Set out below are the net spin moment per atom outside the frozen 4f shells and formation energy of 8 crystals of three elements. Every value was calculated with VASP 6.6.1, using PBE.

```json
[
  {"crystal": "ErNiSn", "structure": "Pnma", "net moment per atom, without frozen 4f (μB)": 0.0, "formation energy (eV/atom)": -0.67},
  {"crystal": "Sm6AlCo2", "structure": "Immm", "net moment per atom, without frozen 4f (μB)": 0.0, "formation energy (eV/atom)": -0.18},
  {"crystal": "PrTl2Ni9", "structure": "R-3m", "net moment per atom, without frozen 4f (μB)": 0.0, "formation energy (eV/atom)": -0.04},
  {"crystal": "Pr2Fe12P7", "structure": "P-6", "net moment per atom, without frozen 4f (μB)": 0.0, "formation energy (eV/atom)": -0.66},
  {"crystal": "Tb4Mn3C6", "structure": "R-3m", "net moment per atom, without frozen 4f (μB)": 0.2, "formation energy (eV/atom)": 0.44},
  {"crystal": "SmCrGe3", "structure": "P6_3/mmc", "net moment per atom, without frozen 4f (μB)": 0.3, "formation energy (eV/atom)": -0.38},
  {"crystal": "Sm3MnAu5", "structure": "R-3", "net moment per atom, without frozen 4f (μB)": 0.5, "formation energy (eV/atom)": -0.68},
  {"crystal": "Tm2Co6Ge3", "structure": "P-62m", "net moment per atom, without frozen 4f (μB)": 0.5, "formation energy (eV/atom)": -0.34}
]
```

The formation energy ranges from -0.68 eV/atom for Sm3MnAu5 to 0.44 eV/atom for Tb4Mn3C6. Knowing the net spin moment per atom outside the frozen 4f shells of a crystal in this set would tell one little about its formation energy.